**Comparing formation energy and density across crystals of space group P3m1**

To get a feel for how such data can be read, we start from a table of 12 crystals of space group P3m1. Their formation energy and density were calculated with vdW-DF-cx in SIESTA 5.4.2. Keep in mind that this kind of calculation does not show whether all of these crystals can be made. Some of them are known only from theory.

```
crystal      formation energy (eV/atom)  density (g/cm³)
NiPb2TeSe2                        -0.23             8.50
Pt4Te3Se3S2                       -0.34             9.53
Mg6Se5S                           -1.35             2.99
Cu2SnPbS5                         -0.34             5.89
Ga2In2BiAs3                       -0.10             5.84
MgCd2SeS2                         -0.91             4.18
ZrHf2TiC2N2                       -1.44             9.81
TaWC                              -0.41            16.00
BiPTe                              0.07             7.25
Mg3Zn2CdSe6                       -0.93             4.26
AlSiPbH                            0.20             5.87
NbSi3Ge2C2                         0.15             4.88
```

Reading down the column, we find that the density is highest for TaWC, at 16.00 g/cm³, and lowest for Mg6Se5S, at 2.99 g/cm³. For these crystals, the density varies without any clear link to the formation energy. Averaged over the 3 crystals that contain magnesium, the density is 3.81 g/cm³. For all the other crystals, the average is 8.17 g/cm³.